Crystals that contain tin: volume per atom, elastic constant C11, density and bulk modulus

The table lists the volume per atom, elastic constant C11, density and bulk modulus of 11 crystals that contain tin, which we calculate with r2SCAN+rVV10 in VASP.

| crystal | structure | volume per atom (Å³) | C11 (GPa) | density (g/cm³) | bulk modulus (GPa) |
|---|---|---|---|---|---|
| GeSnN2 | R-3m | 12.83 | 307.44 | 7.10 | 165 |
| Ge3SnO6 | R3 | 14.15 | 207.90 | 5.08 | 54 |
| SnC | zinc blende | 16.00 | 219.05 | 6.78 | 140 |
| SnPb3O6 | R3 | 16.59 | 156.31 | 8.37 | 53 |
| SnPbO2 | P4/nmm | 18.64 | 90.44 | 7.97 | 39 |
| Si7Sn | I-42m | 21.56 | 150.66 | 3.04 | 90 |
| WSnSe2S2 | P3m1 | 21.93 | 150.57 | 6.62 | 42 |
| MgSnSe2 | P4/mmm | 23.91 | 106.36 | 5.22 | 61 |
| HfSnSe4 | P-3m1 | 25.86 | 118.69 | 6.56 | 33 |
| SnSb | rock salt | 28.54 | 137.75 | 6.99 | 61 |
| MgSnTe2 | P4/mmm | 29.14 | 89.75 | 5.67 | 49 |

The table places GeSnN2 at the top in elastic constant C11, with 307.44 GPa, and MgSnTe2 at the bottom, with 89.75 GPa. Crystals with a larger volume per atom mostly have a lower elastic constant C11. One exception involves SnSb and SnPbO2. The volume per atom of SnSb is larger (28.54 Å³ against 18.64 Å³), but its elastic constant C11 is higher (137.75 GPa against 90.44 GPa).